This table collects the calculated density and Fermi velocity of 11 crystals that contain bromine. All values come from rVV10 calculations carried out in the unnamed plane-wave code.

| crystal | structure | density (g/cm³) | mean Fermi velocity (×10⁵ m/s) |
|---|---|---|---|
| DySnPBr | R3m | 5.61 | 1.2 |
| FeBr2 | CdI2 type | 4.77 | 1.2 |
| Mn2AsBr | P3m1 | 4.67 | 1.3 |
| Mn2SbBr | P3m1 | 5.13 | 1.4 |
| Mn2PBr | P3m1 | 4.10 | 1.9 |
| YBr | P-3m1 | 4.57 | 2.0 |
| LuSnPBr | R3m | 5.99 | 2.4 |
| MnFePBr | Pmm2 | 4.95 | 2.8 |
| YSnPBr | R3m | 4.58 | 2.9 |
| InSnPBr | R3m | 5.11 | 4.9 |
| SnBiBr | P3m1 | 7.23 | 8.0 |

No clear pattern links the density to the Fermi velocity in these data.